Each row gives one of 12 films with (100) faces, with the density of states near the Fermi level and surface energy calculated with PBEsol in the unnamed plane-wave code.

| crystal | crystal structure | film | DOS within 0.2 eV of the Fermi level (states/eV per atom) | surface energy (J/m²) |
|---|---|---|---|---|
| VMoC(100) | I-4m2 | 6.2 Å | 0.902 | 2.479 |
| ThRh2Si2(100) | I4/mmm | 4.1 Å | 0.886 | 2.049 |
| ScZnPd(100) | Cmcm | 6.4 Å | 0.784 | 1.614 |
| FeCoB2(100) | Pmn2_1 | 6.0 Å | 0.641 | 3.445 |
| ZrSi(100) | Pnma | 13.9 Å | 0.522 | 2.589 |
| Al3NiRu(100) | I4mm | 7.6 Å | 0.512 | 2.518 |
| Al5Cu3Ru2(100) | C2/m | 6.1 Å | 0.471 | 2.269 |
| LaRhSi3(100) | I4mm | 8.5 Å | 0.453 | 1.358 |
| NbSiAs(100) | P4/nmm | 10.4 Å | 0.415 | 2.092 |
| MgNi2P(100) | Pnma | 16.0 Å | 0.397 | 1.641 |
| PdSi(100) | Pnma | 13.9 Å | 0.376 | 1.819 |
| HfTa4C5(100) | C2/m | 13.7 Å | 0.325 | 3.911 |

Of the crystals listed, VMoC(100) has the highest density of states near the Fermi level, at 0.902 states/eV per atom, and HfTa4C5(100) the lowest, at 0.325 states/eV per atom. Across these crystals, the density of states near the Fermi level gives no clear guide to the surface energy.